This table holds calculated band gaps for 7 crystals of space group R-3 that contain fluorine. The method was HSE06@PBE, and the program was GPAW. The input structures had been relaxed with r2SCAN first. Mean atomic mass is a property of the formula, not an output of the calculations.

```
crystal  mean atomic mass (u)  band gap (eV)
RbPF6                      29           9.98
RbSbF6                     40           7.76
CsAsF6                     40           8.22
CdSnF6                     43           6.11
CsSbF6                     46           7.84
TlAsF6                     49           6.21
RbBiF6                     51           5.43
```

Of all entries, RbPF6 shows the largest band gap, 9.98 eV. At the other end is RbBiF6, with 5.43 eV. In most cases, where the band gap is larger, the mean atomic mass is lower. The trend fails for CsSbF6 against RbSbF6. Band gap: 7.84 eV and 7.76 eV. Mean atomic mass: 46 u and 40 u. The mean atomic mass of CsSbF6 is higher despite the larger band gap.